This table holds the net spin moments per atom of 10 crystals that contain rhodium, calculated with SCAN in VASP. Before these calculations I had relaxed all crystal structures with PBEsol. Mean atomic mass is taken from the formula and is not an output of the runs.

\begin{tabular}{lrrr}
\hline
crystal & structure & mean atomic mass (u) & net moment per atom (μB) \\
\hline
EuRh2As2 & I4/mmm & 102 & 1.42 \\
EuRh2SiAs & Cmcm & 92 & 1.40 \\
Eu2Rh4Si3As & Amm2 & 87 & 1.39 \\
EuRh2Si2 & I4/mmm & 83 & 1.38 \\
Co2RhRu & P3m1 & 80 & 0.87 \\
CoNiRhRu & Pm & 80 & 0.74 \\
CoRhRu & P3m1 & 88 & 0.70 \\
Rh2Pb2O5 & P4/mmm & 78 & 0.23 \\
Fe2PtRhB4 & Pm & 57 & 0.21 \\
Ba2Sr2RhIrO8 & Amm2 & 62 & 0.15 \\
\hline
\end{tabular}

On the whole, the net spin moment per atom is larger where the mean atomic mass is higher. One pair that does not fit is CoRhRu (mean atomic mass 88 u, net spin moment per atom 0.70 μB) and EuRh2Si2 (mean atomic mass 83 u, net spin moment per atom 1.38 μB). The mean atomic mass of CoRhRu is higher, and still its net spin moment per atom is smaller.